**Computed gap between filled and empty levels and maximum atomic spin moment of point defects in crystals that contain oxygen**

Calculations with r2SCAN in the unnamed plane-wave code supply the gap between filled and empty levels and maximum atomic spin moment of 14 point defects in crystals that contain oxygen, and the table collects the results.

```
crystal    crystal structure                                                              defect  gap between filled and empty levels (eV)  max. spin moment of an atom (μB)
SnSiO4                  Cmmm                                          Bi-doped, cell of 48 atoms                                     0.000                               0.1
SiO2                P4_12_12                                                            6.25% Fe                                     0.946                               3.1
Mg2ZrO4                I-42d                                                             3.12% N                                     2.094                               0.6
Sc2O3                   R-3c                                                              25% Pb                                     0.060                               0.2
BeTeO4                   I-4                                        Te vacancy, cell of 29 atoms                                     1.738                               0.3
SrTiO3                P4/mmm  N-doped, +1.5% biaxial strain in the (001) plane, cell of 30 atoms                                     0.898                               0.6
Y2O3                   P-3m1                                                            5.56% As                                     0.648                               0.4
GaInO3              P6_3/mmc                                                            16.7% Pb                                     0.000                               0.2
MgZnO2                Pmc2_1                                        Mg vacancy, cell of 31 atoms                                     0.017                               0.4
HfO2                  Pca2_1                                                             6.25% Y                                     0.000                               0.1
SnO2                    Pbcn                                                            12.5% Mn                                     2.217                               2.7
CoMoTeO6                   –                    O vacancy (1-fold site), sheet, cell of 35 atoms                                     1.071                               2.6
BaLa2PdO5             P4/mbm                                          Cl-doped, cell of 36 atoms                                     0.906                               0.6
FeBO3                   R-3c                                    O interstitial, cell of 41 atoms                                     1.674                               3.9
```

If we order the crystals by gap between filled and empty levels, we see that those with a larger gap between filled and empty levels mostly also have a larger maximum atomic spin moment, though not in every case. Compare Mg2ZrO4 with 3.12% N with SiO2 with 6.25% Fe: Mg2ZrO4 with 3.12% N has the larger gap between filled and empty levels, 2.094 eV against 0.946 eV, while its maximum atomic spin moment of 0.6 μB is smaller than the 3.1 μB of SiO2 with 6.25% Fe.